Crystals that contain nitrogen: volume per atom and band gap

The 11 crystals that contain nitrogen in the table below are compared by their volume per atom and band gap, which were computed with tblite at the GFN1-xTB level.

\begin{tabular}{lrrr}
\hline
crystal & structure & volume per atom (Å³) & band gap (eV) \\
\hline
B3PN2 & Cmc2\_1 & 7.7 & 4.772 \\
B4AsN3 & Pmm2 & 7.6 & 2.385 \\
B4PN3 & P3m1 & 7.3 & 1.221 \\
B3AsN2 & P3m1 & 8.4 & 0.803 \\
AlGaB10As2N10 & P1 & 12.4 & 0.629 \\
B4AsN3 & P3m1 & 7.7 & 0.286 \\
B6SbN5 & Amm2 & 10.4 & 0.000 \\
AlB5P3N3 & P3m1 & 9.8 & 0.000 \\
AlB4PN4 & R3m & 8.2 & 0.000 \\
B3SbN4 & Pmm2 & 13.4 & 0.000 \\
B4SbN3 & P3m1 & 8.9 & 0.000 \\
\hline
\end{tabular}

In most cases, the crystals with a larger volume per atom are the ones whose band gap is smaller, so the two properties tend to change in opposite directions. One exception can be seen when comparing AlGaB10As2N10 with AlB4PN4. Although AlGaB10As2N10 has the larger volume per atom (12.4 Å³ against 8.2 Å³), its band gap of 0.629 eV is larger than that of AlB4PN4, which is 0.000 eV. B3PN2 and B4AsN3 (Pmm2) have nearly the same volume per atom (7.7 Å³ and 7.6 Å³), but their band gap differs clearly, being 4.772 eV for B3PN2 and 2.385 eV for B4AsN3 (Pmm2).